The distance to the site's neighbours and change in volume per atom of point defects in crystals that contain silicon

For 11 point defects in crystals that contain silicon, the distance to the site's neighbours and change in volume per atom were calculated with MACE-MPA-0 in MACE 0.3.16. The values are collected in the following table.

```
crystal      crystal structure                                             defect  mean distance to neighbours (Å)  change in volume (%)
TaSi3C4                   P3m1                         Nb-doped, cell of 32 atoms                           2.1494                 0.070
Co2NiSi6                 P-3m1                                             25% Fe                           2.3277                 0.215
KLaSiS4                 P2_1/m                                           12.5% Cl                           2.3870                −0.379
Si2GeSnC2                 P3m1                         Ga-doped, cell of 54 atoms                           2.4527                −0.987
NiSi                      Pnma                         Ge-doped, cell of 32 atoms                           2.4767                 0.849
Si2GeSn                   Pmma                                             25% As                           2.6152                −2.254
Cs2SiAs2                  Ibam                                             25% Sn                           2.6236                 7.980
NiPtSi2                 Pmn2_1  12.5% Pd, −3.6% biaxial strain in the (010) plane                           2.6477                 0.901
Pt2Ir2Si3Ge                 Pm                                           16.7% As                           2.6633                 1.475
NiSi2                     R-3m    6.25% Sb, −2% biaxial strain in the (111) plane                           2.6783                 3.010
PtSi                      Pnma                                           12.5% Sb                           2.7715                 4.492
```

The distance to the site's neighbours ranges from 2.1494 Å for Nb-doped TaSi3C4 to 2.7715 Å for PtSi with 12.5% Sb. The table shows a tendency for the change in volume per atom to be larger in crystals whose distance to the site's neighbours is larger.

The trend does not hold for Si2GeSn with 25% As and Co2NiSi6 with 25% Fe. Although the distance to the site's neighbours of Si2GeSn with 25% As is larger, at 2.6152 Å compared with 2.3277 Å, its change in volume per atom is smaller: −2.254 % against 0.215 %. Splitting the table by whether the crystals contain platinum gives a mean distance to the site's neighbours of 2.6942 Å for those 3 and 2.4638 Å for the rest.